Minimum direct gaps of crystals that contain silicon

Here we look at 9 crystals that contain silicon. Their minimum direct gaps were calculated in GPAW 26.7.0 with TASK, and the table below shows the results. The crystal structures used here had been relaxed beforehand with r2SCAN. The mean atomic mass in the table is not a result of the calculations, since it follows directly from the chemical formula.

| crystal | structure | mean atomic mass (u) | minimum direct gap (eV) |
|---|---|---|---|
| SiC2 | P3m1 | 17.4 | 3.25 |
| Si3Ge | P3m1 | 39.2 | 1.43 |
| TiSiO4 | F-43m | 23.3 | 5.22 |
| Si3Ge5 | P3m1 | 55.9 | 1.10 |
| YNbSi2O8 | I-4m2 | 30.5 | 3.57 |
| Si2GeSn | Pmm2 | 61.9 | 0.79 |
| HfWSi2O8 | Imm2 | 45.5 | 1.07 |
| SiC | Pnnm | 20.0 | 2.56 |
| TiSi3O8 | Cmmm | 21.7 | 2.72 |

Of all the crystals here, TiSiO4 has the largest minimum direct gap (5.22 eV), while Si2GeSn has the smallest (0.79 eV). Crystals with a higher mean atomic mass tend to have a smaller minimum direct gap. You can see an exception in YNbSi2O8 and SiC: YNbSi2O8 has the higher mean atomic mass of the two, 30.5 u compared with 20.0 u, and still its minimum direct gap (3.57 eV) is larger than that of SiC (2.56 eV). Grouping the crystals gives the following means for the minimum direct gap: 1.11 eV for the 3 that contain germanium, and 3.06 eV for the remainder.